Calculated values only: mean nearest-neighbour distance, density and formation energy of 13 crystals that contain indium, obtained with VASP 6.6.1 at the BEEF-vdW level. Mean atomic mass follows from the chemical formula alone and is given for comparison.

| crystal | structure | mean nearest-neighbour distance (Å) | density (g/cm³) | mean atomic mass (u) | formation energy (eV/atom) |
|---|---|---|---|---|---|
| La2InSi | Amm2 | 3.011 | 5.90 | 105.2 | -0.547 |
| Ba3InO | Pm-3m | 3.004 | 5.28 | 108.6 | -1.289 |
| Sr3InO | Pm-3m | 2.850 | 4.48 | 78.7 | -1.337 |
| AlIn4Sb5 | R3m | 2.833 | 5.06 | 109.5 | -0.103 |
| AlGaIn2Sb4 | P-4m2 | 2.771 | 4.98 | 101.7 | -0.116 |
| GaIn3P4 | Pm-3m | 2.743 | 5.41 | 67.3 | 0.066 |
| In2Co | P4/mmm | 2.705 | 7.89 | 96.2 | 0.077 |
| Ca3InO | Pm-3m | 2.668 | 3.49 | 50.2 | -1.432 |
| AlGaIn2Se4 | I-42m | 2.639 | 4.83 | 80.3 | -0.621 |
| AlGaIn2As4 | P-4m2 | 2.562 | 4.82 | 78.3 | -0.293 |
| InCuSeS | Pmm2 | 2.436 | 4.97 | 72.3 | -0.479 |
| CuInS2 | P-4m2 | 2.399 | 4.51 | 60.6 | -0.537 |
| AlIn4N5 | R3m | 2.100 | 6.10 | 55.6 | -0.089 |

In general, density and formation energy go up together here, with a few departures. Ba3InO and AlGaIn2As4 go against this: Ba3InO has the higher density (5.28 g/cm³ against 4.82 g/cm³), yet its formation energy is lower, -1.289 eV/atom against -0.293 eV/atom.

Splitting the table, the 3 crystals that contain oxygen give a mean density of 4.42 g/cm³, and the remaining ones 5.45 g/cm³. At 7.89 g/cm³, the density of In2Co is the highest in the set, while Ca3InO sits at the bottom with 3.49 g/cm³. Series with one element replaced by the next heavier one in its group: Ca3InO 3.49 g/cm³, Sr3InO 4.48 g/cm³, Ba3InO 5.28 g/cm³. The density increases at each step.